Films with (001) faces: mean nearest-neighbour distance and surface energy

Calculations with MACE-MPA-0 in MACE gave the mean nearest-neighbour distance and surface energy listed here. The table holds 20 films with (001) faces.

```
crystal        crystal structure    film  mean nearest-neighbour distance (Å)  surface energy (J/m²)
Nb3Mo4(001)                 C2/m  14.2 Å                                2.727                   2.82
Hf2TiN3(001)                Immm   4.7 Å                                2.149                   2.73
Co(001)                      fcc  20.8 Å                                2.463                   2.61
FeSi(001)                  P2_13   8.8 Å                                2.299                   2.09
MgO(001)                   Pm-3n   3.8 Å                                1.937                   2.06
RuSi(001)                  P2_13   7.0 Å                                2.449                   2.06
ZrHfO4(001)                 P2_1  10.4 Å                                2.058                   2.05
PaC2(001)                 I4/mmm  12.2 Å                                1.682                   1.87
CoIrSiGe(001)               P2_1   9.5 Å                                2.377                   1.83
MoGe2(001)                  Pnma   4.3 Å                                2.561                   1.78
NiPdSi2(001)              P2_1/m  11.8 Å                                2.323                   1.56
MoSiGe(001)                 Cmcm   4.6 Å                                2.546                   1.53
PtP2(001)                   Pa-3  11.4 Å                                2.255                   1.25
CoNiSiGe(001)               P2_1   4.6 Å                                2.353                   1.13
CoIrGe2(001)                P2_1   9.6 Å                                2.431                   1.13
ScTaO4(001)                 P2/c   5.1 Å                                1.918                   1.08
SrWO4(001)                I4_1/a   5.9 Å                                1.936                   0.47
LuBi(001)              rock salt  12.5 Å                                3.060                   0.42
PtBiTe(001)                P2_13   6.8 Å                                2.722                   0.35
PdSe2(001)                  Pa-3   9.5 Å                                2.461                   0.19
```

The largest mean nearest-neighbour distance in the table belongs to LuBi(001). The smallest belongs to PaC2(001). There is no clear link between mean nearest-neighbour distance and surface energy in these data. The mean nearest-neighbour distance of RuSi(001) is 2.449 Å. For PdSe2(001), it is 2.461 Å, nearly the same. But the surface energy values are 2.06 J/m² and 0.19 J/m².